### Table of mean nearest-neighbour distance and net spin moment per atom, crystals of space group P4/mmm

Calculations with PBE in the unnamed code gave the mean nearest-neighbour distance and net spin moment per atom shown here. The set covers 7 crystals of space group P4/mmm. The mean atomic mass was not computed in these runs. It is set by the composition.

<table>
<tr><th>crystal</th><th>mean nearest-neighbour distance (Å)</th><th>mean atomic mass (u)</th><th>net moment per atom (μB)</th></tr>
<tr><td>CoMo</td><td>2.5402</td><td>77.4</td><td>0.65</td></tr>
<tr><td>MnCoNiPt</td><td>2.5390</td><td>91.9</td><td>1.31</td></tr>
<tr><td>Fe7Co4Pt3</td><td>2.5359</td><td>86.6</td><td>2.02</td></tr>
<tr><td>Fe7Co4Pd3</td><td>2.5344</td><td>67.6</td><td>2.01</td></tr>
<tr><td>FeNi</td><td>2.5141</td><td>57.3</td><td>1.63</td></tr>
<tr><td>Fe7Co4Ni3</td><td>2.4696</td><td>57.3</td><td>1.99</td></tr>
<tr><td>Mn3Fe7Co4</td><td>2.4464</td><td>56.5</td><td>2.03</td></tr>
</table>

A larger mean nearest-neighbour distance usually goes with a smaller net spin moment per atom in this table. Compare Fe7Co4Pt3 and FeNi. Fe7Co4Pt3 has the larger mean nearest-neighbour distance, 2.5359 Å against 2.5141 Å. Its net spin moment per atom, 2.02 μB, is still larger than the 1.63 μB of FeNi. The net spin moment per atom is largest for Mn3Fe7Co4 and smallest for CoMo. The two values are 2.03 μB and 0.65 μB.